The table lists change in volume per atom and distance to the site's neighbours for 13 point defects in crystals that contain niobium, all calculated with PBE in GPAW.

| crystal | crystal structure | defect | change in volume (%) | mean distance to neighbours (Å) |
|---|---|---|---|---|
| NaNbO3 | R3c | Mo-doped, cell of 30 atoms | -1.335 | 1.8949 |
| TaNbP2 | Cm | 16.7% Mo | -0.861 | 2.5129 |
| Nb3Ga | Pm-3n | W-doped, cell of 32 atoms | -0.449 | 2.9794 |
| TiTaNb2C2 | P3m1 | 25% W | -0.279 | 2.1363 |
| Nb2AlC | P6_3/mmc | Ge-doped, cell of 32 atoms | -0.218 | 2.9818 |
| NbFeSb | half-Heusler | Ti-doped, cell of 24 atoms | -0.159 | 2.6011 |
| TaNbAl6 | P4/mmm | 4.17% Zn | -0.019 | 2.8270 |
| NbGe2 | P6_222 | 11.1% Ta | 0.017 | 2.8144 |
| Nb2GaC | P6_3/mmc | 25% Al | 0.055 | 3.0040 |
| ZrNb2C3 | P-3m1 | 16.7% O | 0.339 | 2.3931 |
| NbMoCN | P3m1 | 25% O | 0.524 | 2.2336 |
| TaNb2P3 | Fdd2 | 16.7% Zr | 0.910 | 2.5933 |
| NbSi3C4 | P3m1 | P-doped, cell of 32 atoms | 3.259 | 2.1947 |

Range of distance to the site's neighbours: from 1.8949 Å for Mo-doped NaNbO3 up to 3.0040 Å for Nb2GaC with 25% Al. Plotted against each other, distance to the site's neighbours and change in volume per atom scatter without a clear trend in this set. NbMoCN with 25% O and P-doped NbSi3C4 have nearly the same distance to the site's neighbours (2.2336 Å and 2.1947 Å), but their change in volume per atom differs clearly: 0.524 % against 3.259 %.